Table of density and width of the top valence band, crystals that contain potassium

This entry records calculated density and width of the top valence band for 8 crystals that contain potassium. All values were obtained with PBE as implemented in the unnamed code. Measured volumes are generally slightly smaller than those from PBE, and measured densities correspondingly slightly higher.

```
crystal         structure  density (g/cm³)  top valence band width (eV)
KTaO3    cubic perovskite              6.8                         1.07
KNbO3    cubic perovskite              4.6                         1.06
KNbO3                P4mm              4.4                         1.50
KZnF3    cubic perovskite              3.8                         1.51
KMgF3    cubic perovskite              3.0                         0.52
KF              NiAs type              2.4                         0.27
K2S          antifluorite              1.8                         0.18
KCl           zinc blende              1.4                         0.03
```

- The width of the top valence band ranges from 0.03 eV for KCl to 1.51 eV for KZnF3.
- Crystals with a higher density tend to have a larger width of the top valence band as well.
- The tendency does not hold for KTaO3 and KZnF3. Although the density of KTaO3 is higher (6.8 g/cm³, compared with 3.8 g/cm³), its width of the top valence band of 1.07 eV is smaller than the 1.51 eV of KZnF3.
- Averaged over the 3 crystals that contain oxygen, the width of the top valence band is 1.21 eV. For the others the average is 0.50 eV.